Calculated band gap and electron affinity of films with (11-20) faces that contain nitrogen

Listed here are 6 films with (11-20) faces that contain nitrogen together with their band gap and electron affinity. All values were obtained from PBE+D3 calculations carried out in CP2K. Before these calculations, all structures had been relaxed using PBE.

| crystal | crystal structure | film | band gap (eV) | electron affinity (eV) |
|---|---|---|---|---|
| In2PN(11-20) | P3m1 | 5.8 Å | 0.57 | 4.7 |
| InN(11-20) | wurtzite | 3.6 Å | 1.10 | 4.4 |
| AlGaInN3(11-20) | P3m1 | 6.6 Å | 1.10 | 4.3 |
| GaInAsN(11-20) | R3m | 3.7 Å | 1.26 | 3.8 |
| GaAl3N4(11-20) | P3m1 | 7.9 Å | 2.38 | 3.3 |
| Ca2NF(11-20) | R-3m | 5.3 Å | 0.39 | 2.4 |

Within this set, the electron affinity does not follow the band gap in any recognizable way. Taken as a group, the 3 crystals that contain gallium average 1.58 eV in band gap. The others average 0.69 eV.